We calculated degree of spin polarisation near the Fermi level, net spin moment per atom and volume per atom for 8 crystals that contain vanadium with AM05, using SIESTA. The table gives the results.

```
crystal     structure  degree of spin polarisation (%)  net moment per atom (μB)  volume per atom (Å³)
VBO3             R-3c                              100                      0.40                  8.78
VSnO4            Cmmm                              100                      0.17                 11.15
VFe         CsCl type                               61                      0.37                 11.46
LaVO3            R-3c                               85                      0.40                 11.71
ZrVW2Si4           Pm                                7                      0.05                 14.45
VGeSn            Fdd2                               31                      0.20                 16.98
VSnS4            Cmmm                               61                      0.17                 20.64
V2Sb2P3Cl3       Pmm2                               44                      0.39                 22.05
```

Where the degree of spin polarisation near the Fermi level is higher, the volume per atom is mostly smaller. VSnS4 departs from this. Its degree of spin polarisation near the Fermi level is higher than that of ZrVW2Si4 (61 % against 7 %), yet its volume per atom is larger (20.64 Å³ against 14.45 Å³). Of the crystals listed, V2Sb2P3Cl3 has the largest volume per atom (22.05 Å³) and VBO3 the smallest volume per atom (8.78 Å³). The 3 crystals that contain oxygen have a mean volume per atom of 10.55 Å³, the others one of 17.12 Å³.